## Calculated density and lattice parameter a for crystals of the Cu3Au type

The table lists the density and lattice parameter a of 8 crystals of the Cu3Au type, calculated with PBE+D3(BJ) in VASP 6.6.1. The mean atomic mass follows from the formula alone and was not calculated.

| crystal | density (g/cm³) | mean atomic mass (u) | a (Å) |
|---|---|---|---|
| Tl3Cu | 11.40 | 169 | 4.62 |
| CuAu3 | 17.12 | 164 | 3.99 |
| La3In | 7.13 | 133 | 4.98 |
| In3As | 7.13 | 105 | 4.60 |
| ScGa3 | 6.34 | 64 | 4.05 |
| Ni3Si | 8.15 | 51 | 3.47 |
| Al3Pd | 5.20 | 47 | 3.91 |
| TiAl3 | 3.54 | 32 | 3.92 |

On the whole, the lattice parameter a is larger where the mean atomic mass is higher. CuAu3 and In3As are an exception. With 164 u against 105 u, CuAu3 has the higher mean atomic mass, yet its lattice parameter a of 3.99 Å is smaller than the 4.60 Å of In3As. La3In has the largest lattice parameter a in the table, 4.98 Å, and Ni3Si the smallest lattice parameter a, 3.47 Å.